# Calculated formation energies for crystals of space group R3m that contain nitrogen

For 17 crystals of space group R3m that contain nitrogen we computed the formation energies with PBEsol in Quantum ESPRESSO, and the results are collected in the table. Unlike the other columns, the mean atomic mass needs no calculation. It follows from the formula.

```
crystal	formation energy (eV/atom)	mean atomic mass (u)
ScAlN2	-1.4984	25
GaSb4N5	0.4464	63
YSc2Al2N5	-1.6210	30
BaSrNF	-1.8723	64
Ti3VC2N2	-1.3097	31
CuRh2N2Cl2	0.0905	53
ScInN2	-0.8781	47
ZrTi2MoN4	-1.5328	42
In4AsP2N	-0.0201	76
ScBN2	-0.8024	21
Ti3Nb2V2N7	-1.5303	38
Al2In3As4N	-0.1372	71
ScGaN2	-1.0923	36
MgSnN2	-0.3336	43
AlGa3P3N	-0.3869	43
B8As3PN4	-0.0291	25
ZrHfN2	-1.5761	74
```

The formation energy does not follow the mean atomic mass in any clear way across these crystals.